I ran BEEF-vdW calculations in VASP on 12 crystals that contain hafnium to get their density and mean nearest-neighbour distance. The table gives the results.

| crystal | structure | density (g/cm³) | mean nearest-neighbour distance (Å) |
|---|---|---|---|
| HfSe | WC type | 10.9 | 2.733 |
| Hf3CdN4 | Pm-3m | 12.0 | 2.299 |
| Hf2TaC3 | I4/mmm | 13.2 | 2.261 |
| HfTiO | P2/m | 9.6 | 2.230 |
| HfNb3N4 | I4/mmm | 9.6 | 2.225 |
| HfTiO | P2/c | 9.5 | 2.215 |
| HfMo3N4 | I4/mmm | 10.2 | 2.179 |
| Zr2HfW3N6 | P3 | 11.7 | 2.108 |
| Zr3HfO8 | P1 | 6.7 | 2.090 |
| ZrHf3O8 | P1 | 8.8 | 2.082 |
| HfSnO4 | I4_1/a | 8.5 | 2.028 |
| HfSiO4 | I4_1/amd | 6.8 | 1.718 |

I see the density and the mean nearest-neighbour distance rising together in most cases: a crystal with a higher density usually has a larger mean nearest-neighbour distance. An exception I find is Zr2HfW3N6, whose density (11.7 g/cm³) is higher than that of HfTiO (P2/m) (9.6 g/cm³) while its mean nearest-neighbour distance (2.108 Å) is smaller than that of HfTiO (P2/m) (2.230 Å).